**Formation energy, density, bulk modulus and shear modulus across crystals that contain silicon**

This table holds formation energy, density, bulk modulus and shear modulus for 9 crystals that contain silicon, all calculated in MACE at the MACE-MPA-0 level.

| crystal | formation energy (eV/atom) | density (g/cm³) | bulk modulus (GPa) | shear modulus (GPa) |
|---|---|---|---|---|
| Ru4SiGe (Pmn2_1) | -0.24 | 10.267 | 290.2 | 97.83 |
| WMoSi2Ge2 (Aem2) | -0.22 | 9.219 | 201.2 | 146.88 |
| NiPdPt2Si2 (P-4m2) | -0.64 | 11.344 | 170.6 | 50.42 |
| ZnSiN2 (P3m1) | -0.54 | 4.644 | 165.2 | 87.14 |
| V2SiS2N2 (P-6m2) | -0.77 | 4.503 | 156.0 | 67.30 |
| CoPtRuSi6 (Cmcm) | -0.41 | 6.526 | 148.6 | 23.03 |
| Li9Si4 (P6_3/mmc) | -0.25 | 1.466 | 39.8 | 27.85 |
| Li2ZnSiSe2S2 (C2) | -0.91 | 3.230 | 39.7 | 19.32 |
| Mg3SiTe (Pmmm) | -0.17 | 2.816 | 38.7 | 13.82 |

As a rule, the bulk modulus is higher in crystals whose density is higher. The tendency does not hold for NiPdPt2Si2 and Ru4SiGe. Despite a higher density (11.344 g/cm³ against 10.267 g/cm³), NiPdPt2Si2 has a lower bulk modulus, 170.6 GPa against 290.2 GPa. Density is highest for NiPdPt2Si2, at 11.344 g/cm³, and lowest for Li9Si4, at 1.466 g/cm³.